**Calculated formation energy and effective electron mass of crystals of space group Fmm2**

Calculations with PBE in VASP supplied the formation energy and effective electron mass of the 6 crystals of space group Fmm2 shown in the table.

| crystal | formation energy (eV/atom) | electron mass (mₑ) |
|---|---|---|
| Al8Bi2Sb3As3 | −0.1916 | 0.06 |
| K2Au2I3Br3 | −0.8336 | 0.19 |
| K2SnI3Br3 | −1.1024 | 0.27 |
| Cs2SnI3Br3 | −1.1968 | 0.35 |
| Al2GaBN4 | −0.9176 | 0.41 |
| Si3CO8 | −2.2317 | 0.60 |

Crystals with a larger effective electron mass generally have a lower formation energy. Al2GaBN4 has a larger effective electron mass than K2SnI3Br3 (0.41 mₑ against 0.27 mₑ), yet its formation energy is higher, at −0.9176 eV/atom against −1.1024 eV/atom. Al8Bi2Sb3As3 shows the highest formation energy in the table (−0.1916 eV/atom), while Si3CO8 shows the lowest formation energy (−2.2317 eV/atom). Such calculations leave open whether each of these crystals can be synthesized. Some of them have been described only theoretically.